### Calculated band gap and effective electron mass for crystals that contain oxygen

The values in the table were obtained from PBE calculations in GPAW 26.7.0 and cover the band gap and effective electron mass of 10 crystals that contain oxygen. Structural relaxation had been carried out earlier with PBEsol, and the relaxed structures were used as given.

| crystal | structure | band gap (eV) | electron mass (mₑ) |
|---|---|---|---|
| Hf2SiGeO8 | Cmm2 | 2.7 | 0.6 |
| La2YAl3O9 | Cmmm | 3.3 | 0.5 |
| Mg2Al3GaO8 | R-3m | 4.6 | 0.4 |
| HfPbO3 | P4mm | 2.2 | 0.3 |
| Zn2Al3InO8 | R-3m | 2.8 | 0.3 |
| MgGeO3 | R32 | 2.9 | 0.3 |
| MgZn2O3 | C2/m | 1.8 | 0.2 |
| MgZn2O3 | R3 | 1.5 | 0.2 |
| GeSnO4 | I4_1/a | 1.3 | 0.2 |
| ZnO | wurtzite | 0.8 | 0.1 |

On the whole, the band gap was larger where the effective electron mass was larger, although the tendency was not strict. Against this tendency, Hf2SiGeO8 had a larger effective electron mass than Mg2Al3GaO8 (0.6 mₑ against 0.4 mₑ) but a band gap that was smaller (2.7 eV against 4.6 eV). We compared the 4 crystals that contain zinc with the rest: their mean effective electron mass was 0.2 mₑ, compared with 0.4 mₑ for the others. We did not determine whether every crystal in the list can be made. Some of them exist only on paper, and calculations of this kind do not decide the question.